# Crystals that contain platinum compared by density of states near the Fermi level, volume per atom and density

Calculated with r2SCAN+SOC in VASP 6.6.1, the density of states near the Fermi level, volume per atom and density of 6 crystals that contain platinum are collected in the table below.

| crystal | structure | DOS within 0.2 eV of the Fermi level (states/eV per atom) | volume per atom (Å³) | density (g/cm³) |
|---|---|---|---|---|
| Au3Pt | Cu3Au type | 0.461 | 16.859 | 19.35 |
| PtRu | CsCl type | 1.482 | 14.781 | 16.63 |
| YPt3 | Cu3Au type | 0.663 | 17.206 | 16.27 |
| PtRh3 | Cu3Au type | 1.435 | 14.156 | 14.77 |
| Pd3Pt | Cu3Au type | 1.732 | 15.034 | 14.20 |
| Li3Pt | Fm-3m | 0.298 | 13.715 | 6.54 |

Sorting by density of states near the Fermi level does not bring the volumes per atom into any recognisable pattern. Of all entries, Pd3Pt has the highest density of states near the Fermi level at 1.732 states/eV per atom, while Li3Pt has the lowest at 0.298 states/eV per atom.